This exercise uses 10 films with (001) faces. Their mean nearest-neighbour distance and density of states near the Fermi level come from calculations with PBE in Quantum ESPRESSO.

```
crystal      crystal structure                     film  mean nearest-neighbour distance (Å)  DOS within 0.2 eV of the Fermi level (states/eV per atom)
FeB(001)                  Pnma                    6.0 Å                                1.895                                                      0.626
W(001)                     bcc                   15.9 Å                                2.712                                                      0.772
ZrSi2(001)                Cmcm                    7.4 Å                                2.525                                                      0.404
Ru(001)                      –  10 Å, Ru at the surface                                2.634                                                      1.543
In(001)                    bcc                   11.5 Å                                3.266                                                      0.543
SnP(001)             rock salt                   16.8 Å                                2.739                                                      0.488
Ta(001)                      –  10 Å, Ta at the surface                                2.796                                                      0.860
YS(001)              rock salt                    8.3 Å                                2.677                                                      0.343
Co5Ru(001)                P2/m                   12.4 Å                                2.477                                                      1.055
Ta2VC3(001)               Immm                    4.7 Å                                2.137                                                      0.752
```

Is the density of states near the Fermi level related to the mean nearest-neighbour distance here? The table shows no clear link.